Below are the change in volume per atom and distance to the site's neighbours of 8 point defects in crystals that contain tellurium. All values were calculated at the PBE level with the unnamed code.

| crystal | crystal structure | defect | change in volume (%) | mean distance to neighbours (Å) |
|---|---|---|---|---|
| Te | P3_221 | I-doped, cell of 27 atoms | 0.82 | 3.3285 |
| K5Te3 | I4/m | P-doped, cell of 32 atoms | -0.63 | 3.7809 |
| GePb3TeSe3 | Cm | 8.33% Cl | 0.18 | 3.2486 |
| ZnCdTe2 | P3m1 | Cu-doped, cell of 36 atoms | -0.88 | 2.6392 |
| CdHgTeS | P-4m2 | 12.5% Ga | -0.28 | 2.5366 |
| FeTeS | Pmn2_1 | 25% Bi | 1.37 | 2.6224 |
| MgZnCdTe3 | P3m1 | In-doped, cell of 24 atoms | 3.29 | 2.9874 |
| Mn3NiTe4 | P2/m | 6.25% Sb | -0.66 | 2.7604 |

I see no clear relation between the distance to the site's neighbours and the change in volume per atom in this table. At the upper end of the distance to the site's neighbours values is P-doped K5Te3 with 3.7809 Å. At the lower end is CdHgTeS with 12.5% Ga with 2.5366 Å. Cu-doped ZnCdTe2 and FeTeS with 25% Bi have nearly the same distance to the site's neighbours (2.6392 Å and 2.6224 Å), but clearly different changes in volume per atom (-0.88 % and 1.37 %).